### Crystals of three elements: mean nearest-neighbour distance and formation energy

For 8 crystals of three elements, the mean nearest-neighbour distance and formation energy were calculated with MACE-MPA-0+D3(BJ), using MACE. The results are given in the following table. The column for mean atomic mass is obtained from the formula of each crystal and not from the calculations.

```
crystal	structure	mean nearest-neighbour distance (Å)	formation energy (eV/atom)	mean atomic mass (u)
Hf3GeO8	C2/m	1.98	-3.2442	61.3
Al2AsP	P-4m2	2.39	-0.5004	40.0
Mo2TeSe3	Imm2	2.57	-0.5872	92.7
TaAlO4	I-4m2	1.94	-3.0660	45.3
CdSnO3	C2/m	2.06	-1.5834	55.8
Al4GaSb5	Imm2	2.66	-0.0925	78.6
GeSn4Se10	P-3m1	2.69	-0.3623	89.1
HfSi3O8	Immm	1.81	-2.9885	32.6
```

A larger mean nearest-neighbour distance mostly goes together with a higher formation energy in this table. Compared with HfSi3O8, Hf3GeO8 has a larger mean nearest-neighbour distance, 1.98 Å against 1.81 Å. Its formation energy, however, is lower: -3.2442 eV/atom against -2.9885 eV/atom. Averaged over the 4 crystals that contain oxygen, the formation energy is -2.7205 eV/atom, against -0.3856 eV/atom for the remaining crystals.